### Crystals that contain selenium, formation energy, density and volume per atom

Listed below are the formation energy, density and volume per atom of 11 crystals that contain selenium, as calculated with PET-OMAD-S in UPET. The column with the mean atomic mass needs no calculation, since the formula alone determines it. These calculations say nothing about whether every crystal here can be made, and some are known only on paper.

| crystal | structure | formation energy (eV/atom) | density (g/cm³) | mean atomic mass (u) | volume per atom (Å³) |
|---|---|---|---|---|---|
| Cd4Pb2Te3Se3 | P3m1 | −0.3532 | 5.97 | 123.6 | 34.383 |
| HgPbSe2 | P-4m2 | −0.2185 | 7.01 | 141.4 | 33.489 |
| ZnHg3Se4 | P3m1 | −0.2959 | 7.52 | 122.9 | 27.133 |
| Pb3SeS2 | Immm | −0.5386 | 7.95 | 127.4 | 26.625 |
| AlInCdSe4 | I-4 | −0.6533 | 5.11 | 81.4 | 26.474 |
| AlInSe2 | C2/c | −0.6469 | 4.97 | 74.9 | 25.060 |
| TeSe3 | Im-3m | 0.0602 | 6.34 | 91.1 | 23.873 |
| TiSn3Se4S4 | Cm | −0.5715 | 4.95 | 70.7 | 23.714 |
| Ti2P4Se | P-6m2 | −0.1053 | 3.22 | 42.7 | 21.994 |
| ZnCd3Se2S2 | I4/mmm | −0.4754 | 6.43 | 78.1 | 20.152 |
| Pd2TeSe | P-6m2 | −0.3189 | 8.91 | 104.9 | 19.542 |

Crystals with a higher density mostly have a higher mean atomic mass as well. An exception: Pd2TeSe has a density of 8.91 g/cm³ and HgPbSe2 one of 7.01 g/cm³, so the density of Pd2TeSe is higher. Even so, the mean atomic mass of Pd2TeSe (104.9 u) is lower than that of HgPbSe2 (141.4 u). The density of HgPbSe2 is lower than that of Pd2TeSe, despite its heavier atoms. Its atoms take up more room (33.489 Å³ against 19.542 Å³ per atom), and since density is mean atomic mass divided by volume per atom, this is what decides it. Compare ZnCd3Se2S2 with Cd4Pb2Te3Se3 as well: with 6.43 g/cm³ against 5.97 g/cm³, ZnCd3Se2S2 has the higher density, but with 78.1 u against 123.6 u, its mean atomic mass is lower. For Cd4Pb2Te3Se3 the atoms are heavier than for ZnCd3Se2S2, yet the density is lower. The volume per atom explains this: 34.383 Å³ for Cd4Pb2Te3Se3 against 20.152 Å³ for ZnCd3Se2S2. Density is mass over volume per atom, so the larger volume wins.